### The density and lattice parameter c of crystals of space group I-4m2 that contain oxygen

This table brings together 10 crystals of space group I-4m2 that contain oxygen and reports their density and lattice parameter c, which we compute with PBE+D3(BJ) in VASP.

\begin{tabular}{lrr}
\hline
crystal & density (g/cm³) & c (Å) \\
\hline
Ti2CO2 & 3.698 & 11.708 \\
Sn2CO2 & 6.418 & 11.836 \\
Pb2CO2 & 9.202 & 12.148 \\
Si2CO2 & 3.097 & 12.393 \\
Ge2CO2 & 5.168 & 12.408 \\
V2CO2 & 4.069 & 12.424 \\
SiSn2O2 & 5.255 & 13.461 \\
GeSn2O2 & 5.762 & 14.146 \\
Ti2SiO2 & 3.301 & 16.689 \\
Ti2GeO2 & 4.139 & 16.705 \\
\hline
\end{tabular}

The density and the lattice parameter c show no clear relation in this table. Of the crystals in the table, 6 contain carbon. Their mean lattice parameter c is 12.153 Å, against 15.250 Å for the remainder. Replacing one element by the next in its group moves the lattice parameter c up at some steps and down at others: Si2CO2 12.393 Å, Ge2CO2 12.408 Å, Sn2CO2 11.836 Å, Pb2CO2 12.148 Å.